**Crystals of space group C2/m that contain oxygen: calculated mean nearest-neighbour distance, density and formation energy**

For 7 crystals of space group C2/m that contain oxygen, the mean nearest-neighbour distance, density and formation energy were calculated with SevenNet 0.13.0 at the SevenNet-0 level. The results are given in the table. The mean atomic mass was determined from the formula of each crystal, not from the calculations.

```
crystal,mean nearest-neighbour distance (Å),mean atomic mass (u),density (g/cm³),formation energy (eV/atom)
SiGePb2O8,1.8932,53.6,7.702,-1.3453
MgZnO2,2.1324,30.4,5.102,-2.0429
La4InCuO8,2.1939,61.6,6.684,-2.6512
La4GaCuO8,2.1293,58.4,6.792,-2.7615
La4AlCuO8,2.0950,55.3,6.630,-2.9683
Li4HgGeO4,1.9447,36.5,5.380,-1.3556
ZnSiO3,1.7758,28.3,4.799,-2.0865
```

- The density and the mean atomic mass are found to rise together in most cases.
- Not every pair fits. For SiGePb2O8 the density is 7.702 g/cm³ and the mean atomic mass is 53.6 u. For La4InCuO8 they are 6.684 g/cm³ and 61.6 u. The mean atomic mass of SiGePb2O8 is lower, although its density is higher.
- The lower density of La4InCuO8 compared with SiGePb2O8 is obtained despite its heavier atoms. The reason is the volume per atom, which is 15.29 Å³ for La4InCuO8 and 11.56 Å³ for SiGePb2O8. Density being mean atomic mass over volume per atom, the difference in volume decides the result.
- The highest density in the table is found for SiGePb2O8 (7.702 g/cm³), and the lowest for ZnSiO3 (4.799 g/cm³).

It should be kept in mind that the synthesis of all these crystals is not demonstrated by such calculations, and some are known only on paper.